Comparison of zinc-doped crystals by change in volume per atom and distance to the site's neighbours

Calculated values of change in volume per atom and distance to the site's neighbours for 10 zinc-doped crystals are collected in the table. All calculations used PBEsol and were run in GPAW 26.7.0.

```
crystal,crystal structure,defect,change in volume (%),mean distance to neighbours (Å)
LiH,R-3m,"Zn-doped, −2.4% biaxial strain in the (111) plane, cell of 54 atoms",-0.1,1.85
AlGaIn2Sb4,Amm2,"Zn-doped, cell of 32 atoms",-1.7,2.61
GaInAs2,Cm,"Zn-doped, cell of 24 atoms",-2.5,2.44
Li2S,antifluorite,"Zn-doped, cell of 48 atoms",0.1,2.40
Al2Ga,CdI2 type,"Zn-doped, cell of 27 atoms",-0.7,2.84
NbAl3,I4/mmm,"Zn-doped, cell of 36 atoms",-0.2,2.80
Ge,diamond,"Zn-doped, cell of 54 atoms",-0.3,2.39
LiGaSeS,Pmn2_1,"Zn-doped, cell of 32 atoms",-0.7,2.36
Al5CuWMo,P4/mmm,"Zn-doped, cell of 32 atoms",-0.2,2.78
IrSi,P2_13,"Zn-doped, cell of 32 atoms",0.8,2.73
```

No crystal in the table exceeds Zn-doped Al2Ga in distance to the site's neighbours, at 2.84 Å, and none falls below Zn-doped LiH, at 1.85 Å. The distance to the site's neighbours and the change in volume per atom show no clear relation in this table. Splitting the table into the 3 crystals that contain lithium and the rest gives a mean distance to the site's neighbours of 2.20 Å for the first group and 2.66 Å for the second.